For 12 crystals that contain aluminium, the elastic constant C12 and density given below were calculated with SevenNet-0 using SevenNet 0.13.0.

```
crystal            C12 (GPa)  density (g/cm³)
AlCo2W (P4/mmm)       204.64             10.8
LaAlPbO4 (I4mm)        86.52              7.8
AlPd (R-3m)           132.40              7.2
AlFeCo2 (Heusler)     163.36              7.2
InAlN2 (P3m1)         116.32              5.3
AlIn6As7 (I-4m2)       28.20              5.1
ScAlGaInSe6 (R3)       60.66              5.1
Zn2Al3InO8 (R-3m)     113.48              5.1
AlGa2Sb3 (P3m1)        33.16              4.9
AlGa2SbAs2 (P3m1)      38.01              4.7
Al2TeC (R3m)           33.28              4.2
Al5SbP2N2 (R3m)        52.94              3.3
```

Crystals with a higher elastic constant C12 mostly have a higher density as well. The tendency does not hold for Al5SbP2N2 and AlIn6As7. Although Al5SbP2N2 has the higher elastic constant C12, 52.94 GPa compared with 28.20 GPa, its density of 3.3 g/cm³ is lower than the 5.1 g/cm³ of AlIn6As7.

A mean density of 4.3 g/cm³ holds for the 3 crystals that contain antimony, against 6.4 g/cm³ for the rest. Among these crystals, Al5SbP2N2 has the lowest density, 3.3 g/cm³, while that of AlCo2W is highest, 10.8 g/cm³.

Not all of these crystals have been made, and calculations like these cannot show whether they can be.